The table lists net spin moment per atom and formation energy for 11 crystals of space group Pm, calculated with PBE in VASP. Mean atomic mass is fixed by the formula, so it is not a result of these calculations.

```
crystal,net moment per atom (μB),mean atomic mass (u),formation energy (eV/atom)
NbNi3P2,0.000,55,-0.66
LuSc3Mn4Si4,0.007,53,-0.59
TaVS5,0.030,56,-0.50
CoRuSiGe,0.129,65,-0.34
Cd4Ni2Te3Se3,0.207,99,-0.29
NdCoNi2B4,0.413,45,-0.23
Co2CuRu3,0.480,81,0.22
Nb2FeCoS2,0.516,61,-0.41
Fe3OsB4,0.554,50,-0.26
Mn2FeAs3,0.637,65,-0.23
Mn3Cu2AuSn2,1.184,91,0.11
```

- A larger net spin moment per atom is mostly found in crystals whose formation energy is higher.
- An exception: Co2CuRu3 has a higher formation energy than Mn2FeAs3 (0.22 eV/atom against -0.23 eV/atom), while its net spin moment per atom is smaller (0.480 μB against 0.637 μB).
- The highest formation energy belongs to Co2CuRu3 (0.22 eV/atom), the lowest to NbNi3P2 (-0.66 eV/atom).